Computed formation energy and volume per atom for crystals that contain gallium

Listed below are 12 crystals that contain gallium together with their formation energy and volume per atom, as calculated with PBE using CP2K.

| crystal | formation energy (eV/atom) | volume per atom (Å³) |
|---|---|---|
| Ga2Tl2SbAsP2 (Pmm2) | -0.03 | 27.9 |
| Li2AlGa2Ge (P1) | -0.20 | 18.2 |
| Ga3In2SbAs4 (R3m) | -0.23 | 27.7 |
| Li18Ga5Si3 (P3m1) | -0.24 | 15.9 |
| Ga3In2As2P3 (Cm) | -0.33 | 24.3 |
| Ga4In2As3P3 (P1) | -0.33 | 24.2 |
| ScGa3N4 (Pm-3m) | -0.44 | 10.4 |
| Al2GaAsN2 (I-4m2) | -0.48 | 14.6 |
| Sc2AlGa2N5 (I-4m2) | -1.08 | 12.7 |
| GaBiO3 (R3c) | -1.35 | 12.8 |
| YGaO3 (I4/mcm) | -2.56 | 11.3 |
| Ca2Al7GaO14 (P1) | -2.89 | 13.0 |

Among these crystals, Ga2Tl2SbAsP2 has the highest formation energy, at -0.03 eV/atom, and Ca2Al7GaO14 the lowest, at -2.89 eV/atom. A crystal with a higher formation energy usually also has a larger volume per atom, with some exceptions. ScGa3N4 and Ca2Al7GaO14 run against this tendency. ScGa3N4 has the higher formation energy of the two (-0.44 eV/atom and -2.89 eV/atom), while its volume per atom is smaller (10.4 Å³ and 13.0 Å³). Of the crystals in the table, 3 contain oxygen. Their mean formation energy is -2.27 eV/atom, against -0.37 eV/atom for the others.